Comparing density of states near the Fermi level and work function across films with (010) faces

The table below lists the density of states near the Fermi level and work function of 6 films with (010) faces, and every value in it was calculated with PBEsol in CP2K. The structures used here were not relaxed with the same method but had been relaxed beforehand with LDA.

| crystal | crystal structure | film | DOS within 0.2 eV of the Fermi level (states/eV per atom) | work function (eV) |
|---|---|---|---|---|
| LiMg2Sn(010) | Cm | 8.1 Å | 0.2 | 3.834 |
| Si4Ge3C(010) | Cm | 5.5 Å | 0.3 | 5.095 |
| CaSn(010) | Cmcm | 11.3 Å | 0.5 | 2.542 |
| TiSi2(010) | Fddd | 10.2 Å | 0.5 | 4.836 |
| WMo2(010) | Cmmm | 19.8 Å | 0.6 | 4.959 |
| RbKRe4As4(010) | C2/m | 5.9 Å | 1.0 | 3.917 |

Reading down the column, we find that the work function is largest for Si4Ge3C(010), at 5.095 eV, and smallest for CaSn(010), at 2.542 eV. Knowing the work function of a crystal in this table does not tell us much about its density of states near the Fermi level, since the two show no clear relation here.